## Minimum direct gaps of crystals of space group R-3m

We calculate the minimum direct gaps of 7 crystals of space group R-3m with PBE in FLEUR MaX-R8.1, and the following table reports the results. All structures enter these calculations after a prior relaxation with PBE+D3(BJ). The column of mean atomic masses follows from the formulas and owes nothing to the calculations.

```
crystal  mean atomic mass (u)  minimum direct gap (eV)
Bi2Se3                  131.0                      0.2
Sb2S3                    67.9                      0.2
Bi2Te3                  160.2                      0.3
HfBrN                    90.8                      2.4
CdCl2                    61.1                      3.6
ZnCl2                    45.4                      4.3
MgCl2                    31.7                      5.6
```

On the whole, the mean atomic mass falls as the minimum direct gap rises, although the trend admits exceptions. Bi2Te3 and Sb2S3 depart from the trend. With a minimum direct gap of 0.3 eV, Bi2Te3 exceeds Sb2S3 (0.2 eV), yet the mean atomic mass of Bi2Te3, 160.2 u, is higher than that of Sb2S3, 67.9 u. For the 3 crystals that contain chlorine, the minimum direct gap averages 4.5 eV. The remaining crystals average 0.8 eV.